### Point defects in crystals that contain hafnium compared by change in volume per atom and distance to the site's neighbours

Each row is one of 7 point defects in crystals that contain hafnium. The columns give change in volume per atom and distance to the site's neighbours. Every value was calculated with SevenNet-l3i5, using SevenNet 0.13.0.

```
crystal     crystal structure                      defect  change in volume (%)  mean distance to neighbours (Å)
Hf2Al4C5                 R-3m                      25% In                   6.6                           2.3081
Hf3Nb2Al3            P6_3/mcm                      25% Sc                   1.4                           2.8136
HfCoPt6                P4/mmm  Ga-doped, cell of 32 atoms                   0.5                           2.7991
ZrHfTi2Si8                 Pm  Ta-doped, cell of 24 atoms                   0.4                           2.7472
Hf8CN4                   R-3m  Zr-doped, cell of 52 atoms                   0.1                           2.2982
Hf2Ge                  I4/mcm  Ti-doped, cell of 24 atoms                  -0.7                           3.1992
Hf2InC               P6_3/mmc   O-doped, cell of 32 atoms                  -0.7                           2.3005
```

There is no clear pattern between the change in volume per atom and the distance to the site's neighbours in this data.